This table gathers calculated values of the minimum optical phonon frequency, Debye temperature and maximum zone-centre phonon frequency without LO shift for 17 crystals that contain magnesium. All of them come from MACE-MPA-0+D3(BJ) calculations run in MACE.

<table>
<tr><th>crystal</th><th>min. optical phonon at Γ (cm⁻¹)</th><th>elastic Debye temperature (K)</th><th>max. phonon at Γ, no LO shift (cm⁻¹)</th></tr>
<tr><td>MgCu2GeTe4 (I-4)</td><td>45.57</td><td>169</td><td>250</td></tr>
<tr><td>Mg2TeSe (R-3m)</td><td>81.49</td><td>325</td><td>295</td></tr>
<tr><td>MgHgS2 (P3m1)</td><td>47.48</td><td>187</td><td>322</td></tr>
<tr><td>MgZnCdS3 (P3m1)</td><td>39.43</td><td>268</td><td>366</td></tr>
<tr><td>MgZn4O5 (C2/m)</td><td>122.28</td><td>552</td><td>510</td></tr>
<tr><td>Mg2ZnCdO4 (Pm)</td><td>70.63</td><td>376</td><td>572</td></tr>
<tr><td>MgZn4CdO6 (Cm)</td><td>56.43</td><td>365</td><td>573</td></tr>
<tr><td>MgZnCdO3 (P3m1)</td><td>50.02</td><td>337</td><td>588</td></tr>
<tr><td>Mg2SiSnO6 (R3)</td><td>196.01</td><td>675</td><td>695</td></tr>
<tr><td>Mg2TiGeO6 (R3)</td><td>186.64</td><td>690</td><td>701</td></tr>
<tr><td>MgGeO3 (R-3c)</td><td>29.16</td><td>564</td><td>747</td></tr>
<tr><td>LaMg2TaO6 (R-3)</td><td>68.30</td><td>508</td><td>754</td></tr>
<tr><td>MgZnSi2O6 (R3)</td><td>150.48</td><td>753</td><td>771</td></tr>
<tr><td>MgTiO3 (R3c)</td><td>234.08</td><td>699</td><td>802</td></tr>
<tr><td>MgGeN2 (R3m)</td><td>142.74</td><td>564</td><td>803</td></tr>
<tr><td>Mg4TiSiO8 (F-43m)</td><td>180.37</td><td>791</td><td>805</td></tr>
<tr><td>MgSiAs2O8 (Amm2)</td><td>115.42</td><td>456</td><td>966</td></tr>
</table>

Among all entries, Mg4TiSiO8 shows the highest Debye temperature and MgCu2GeTe4 the lowest Debye temperature, with values of 791 K and 169 K respectively. Across the table, crystals with a higher Debye temperature mostly have a higher minimum optical phonon frequency as well, although the link is not strict. A counterexample appears with MgGeO3 and Mg2TeSe: with 564 K against 325 K, MgGeO3 has the higher Debye temperature, and still its minimum optical phonon frequency is lower, at 29.16 cm⁻¹ compared with 81.49 cm⁻¹. If the crystals that contain titanium are taken separately, their 3 values of Debye temperature average 727 K, whereas the others average 436 K.